Films that contain titanium: surface energy and mean nearest-neighbour distance

This table contains 10 films that contain titanium. Their surface energy and mean nearest-neighbour distance were not taken from experiment but calculated with PET-MAD-S 1.6 in UPET.

| crystal | crystal structure | film | surface energy (J/m²) | mean nearest-neighbour distance (Å) |
|---|---|---|---|---|
| ZrTiN2(110) | P4/mmm | 11.1 Å | 1.337 | 2.16 |
| TiVSi2Ge2(110) | F222 | 6.2 Å | 1.730 | 2.44 |
| TiTa(100) | Cmmm | 8.1 Å | 2.274 | 2.76 |
| TiVSi3Ge(100) | C2 | 8.2 Å | 1.869 | 2.47 |
| TiRu(110) | CsCl type | 8.6 Å | 2.800 | 2.58 |
| TiAl(101) | P4/mmm | 6.9 Å | 1.868 | 2.79 |
| TiNbSi4(010) | Amm2 | 3.5 Å | 2.099 | 2.45 |
| Hf3TiC4(110) | P4/mmm | 6.8 Å | 1.857 | 2.21 |
| HfTiO4(001) | P2/c | 10.2 Å | 1.314 | 1.94 |
| TiW4(010) | Fmmm | 4.5 Å | 3.198 | 2.62 |

The surface energy ranges from 1.314 J/m² for HfTiO4(001) to 3.198 J/m² for TiW4(010). Crystals with a higher surface energy tend to have a larger mean nearest-neighbour distance as well. Against this tendency, the mean nearest-neighbour distance of TiRu(110) (2.58 Å) is smaller than that of TiAl(101) (2.79 Å), even though the surface energy of TiRu(110) (2.800 J/m²) is higher than that of TiAl(101) (1.868 J/m²).